# Formation energy, volume per atom and density of crystals that contain bismuth

Below are formation energy, volume per atom and density of 8 crystals that contain bismuth. None of the values is measured. They were computed in ABINIT with PBE.

```
crystal	structure	formation energy (eV/atom)	volume per atom (Å³)	density (g/cm³)
AlGaBi2	P4/mmm	0.188	26.0	8.216
Cs5Sr2Bi2Sb	I4mm	-0.550	52.3	4.378
Rb2KBi	F-43m	-0.339	45.3	3.838
NaTi2BiO6	C2/m	-2.393	15.8	4.466
ZnHgBiCl	P3m1	-0.208	34.0	6.223
RbK2Bi	Heusler	-0.364	42.9	3.609
KBiO3	R-3	-1.116	18.0	5.456
AlBiO3	cubic perovskite	-1.972	10.9	8.649
```

AlBiO3 has the highest density in the table: 8.649 g/cm³. RbK2Bi has the lowest: 3.609 g/cm³. Sorting by volume per atom roughly reverses the order by density. The crystals with a larger volume per atom mostly show a lower density. AlGaBi2 goes against this trend. Its volume per atom is larger than that of NaTi2BiO6, 26.0 Å³ against 15.8 Å³. Yet its density is higher, 8.216 g/cm³ against 4.466 g/cm³. AlGaBi2 is denser than NaTi2BiO6. This holds despite its larger volume per atom. The mean atomic mass of AlGaBi2 is 128.7 u. For NaTi2BiO6 it is 42.4 u. Since density is mean atomic mass divided by volume per atom, this explains the result. A mean density of 4.301 g/cm³ holds for the 3 crystals that contain potassium. The remaining ones average 6.386 g/cm³.